### Crystals of space group Amm2, with calculated band gap and effective electron mass

For 7 crystals of space group Amm2, the band gap and effective electron mass were calculated with PBE, using SIESTA. The results are given in the following table. Before these calculations, the structures were relaxed with r2SCAN, which is not the method used here.

| crystal | band gap (eV) | electron mass (mₑ) |
|---|---|---|
| Sc6Al3InN10 | 0.35 | 0.245 |
| Sc6AlIn3N10 | 0.45 | 0.286 |
| Ba2TiPbO6 | 0.57 | 0.538 |
| Hf2SnPbO6 | 2.30 | 0.348 |
| KLaHf2O6 | 3.49 | 0.625 |
| KHf2BiO6 | 3.50 | 1.091 |
| Zr3HfO8 | 4.06 | 0.809 |

The largest effective electron mass in the table is that of KHf2BiO6, at 1.091 mₑ, and the smallest is that of Sc6Al3InN10, at 0.245 mₑ. In general, the band gap is larger where the effective electron mass is larger. One departure from this concerns Ba2TiPbO6 and Hf2SnPbO6. Although the effective electron mass of Ba2TiPbO6 is larger, at 0.538 mₑ against 0.348 mₑ, its band gap is smaller, at 0.57 eV against 2.30 eV.

Band gaps from PBE generally come out smaller than experiment.